### Crystals that contain iron: degree of spin polarisation near the Fermi level, Fermi velocity and net spin moment per atom

What follows are calculated degree of spin polarisation near the Fermi level, Fermi velocity and net spin moment per atom for 18 crystals that contain iron. I did the calculations in FLEUR MaX-R8.1 at the PW91 level. Before these calculations I had relaxed the crystal structures with PBE.

```
crystal                degree of spin polarisation (%)  mean Fermi velocity (×10⁵ m/s)  net moment per atom (μB)
TiFeSb (half-Heusler)                               71                             2.0                      0.30
TiFeSn (half-Heusler)                                3                             2.1                      0.47
FeAu3 (C2/m)                                        63                             3.9                      0.77
AlFeNi2 (P4/mmm)                                    51                             3.1                      0.84
FeTe (NiAs type)                                    33                             2.7                      0.94
FePd3 (Cu3Au type)                                  49                             2.8                      1.06
FeNi2Rh (P3m1)                                      36                             2.1                      1.15
FeNiPdPt (Pmmm)                                     58                             3.0                      1.17
FeNi3 (Cu3Au type)                                  59                             2.9                      1.19
FePt2 (P-3m1)                                       35                             4.9                      1.21
Fe3Si (Fm-3m)                                       10                             2.6                      1.25
FeCoPd2 (Cmmm)                                      70                             3.0                      1.40
FeNi (CsCl type)                                    81                             2.5                      1.74
FeCo3 (Cu3Au type)                                  65                             3.1                      1.84
FeCo2 (P-3m1)                                       62                             3.1                      1.93
FeCo2 (CdI2 type)                                   64                             3.1                      1.94
FeCo (Cmmm)                                         63                             3.8                      2.17
Fe2Co (Fmmm)                                        35                             3.9                      2.27
```

I get the highest degree of spin polarisation near the Fermi level for FeNi (81 %) and the lowest degree of spin polarisation near the Fermi level for TiFeSn (3 %). In this table, degree of spin polarisation near the Fermi level does not follow net spin moment per atom in any consistent direction.